# Mean nearest-neighbour distance, band gap and formation energy in a set of crystals of space group Cm

I calculated the mean nearest-neighbour distance, band gap and formation energy of 13 crystals of space group Cm with rVV10 in the unnamed plane-wave code and list the results in the table below. The mean atomic mass is taken from the formula of each crystal and does not come from the computations.

| crystal | mean atomic mass (u) | mean nearest-neighbour distance (Å) | band gap (eV) | formation energy (eV/atom) |
|---|---|---|---|---|
| W2Te3Se | 138 | 2.67 | 0.77 | -0.08 |
| W2TeSe3 | 122 | 2.61 | 0.86 | -0.32 |
| Ge7SnTe8 | 103 | 2.89 | 0.54 | -0.13 |
| Mo2Te3S | 101 | 2.60 | 0.56 | -0.35 |
| TaNbPdSe6 | 95 | 2.57 | 0.00 | -0.64 |
| Mo2Te2SeS | 93 | 2.57 | 0.53 | -0.45 |
| HfVPd3Se10 | 89 | 2.55 | 0.00 | -0.48 |
| Pt2WSnS8 | 79 | 2.45 | 0.00 | -0.45 |
| Mo4Te3S5 | 77 | 2.51 | 0.54 | -0.65 |
| Ga4TeSe2S | 75 | 2.49 | 0.39 | -0.52 |
| WMo3SeS7 | 65 | 2.45 | 0.82 | -0.90 |
| Ti3TeS5 | 48 | 2.48 | 0.00 | -1.17 |
| AsPN2F4 | 26 | 1.64 | 3.48 | -1.33 |

I find no clear relation between the mean atomic mass and the band gap in this set.